## The effective electron mass and minimum direct gap of crystals with the cubic perovskite structure

For 10 crystals with the cubic perovskite structure, the effective electron mass and minimum direct gap were calculated with PBEsol using FLEUR MaX-R8.1, and the results are collected in the following table. All structures entering these calculations had previously been relaxed with PBE. The mean atomic mass listed in the table is obtained from the formula, not from the calculations.

```
crystal,mean atomic mass (u),electron mass (mₑ),minimum direct gap (eV)
LiPbI3,119.0,0.17,1.3
TlPbI3,158.5,0.17,1.4
TiGeO3,33.7,0.28,2.1
CaSnO3,41.4,0.20,2.2
MgTlH3,46.3,0.24,2.9
BaZrO3,55.3,0.50,3.3
YAlO3,32.8,0.46,3.4
LaAlO3,42.8,0.56,3.5
CsCdF3,60.5,0.40,4.0
CsCaF3,46.0,0.45,6.8
```

On the whole, the effective electron mass follows the minimum direct gap, with crystals of larger minimum direct gap mostly showing a larger effective electron mass. A counterexample is provided by CsCdF3, whose minimum direct gap of 4.0 eV is larger than the 3.3 eV of BaZrO3, while its effective electron mass of 0.40 mₑ is smaller than that of BaZrO3, which is 0.50 mₑ. Likewise, CsCaF3 does not follow the tendency when set beside LaAlO3. Its minimum direct gap of 6.8 eV is larger than the 3.5 eV of LaAlO3, while its effective electron mass, at 0.45 mₑ, is smaller than the 0.56 mₑ of LaAlO3. The two ends of the range in minimum direct gap are marked by CsCaF3, with 6.8 eV, and by LiPbI3, with 1.3 eV.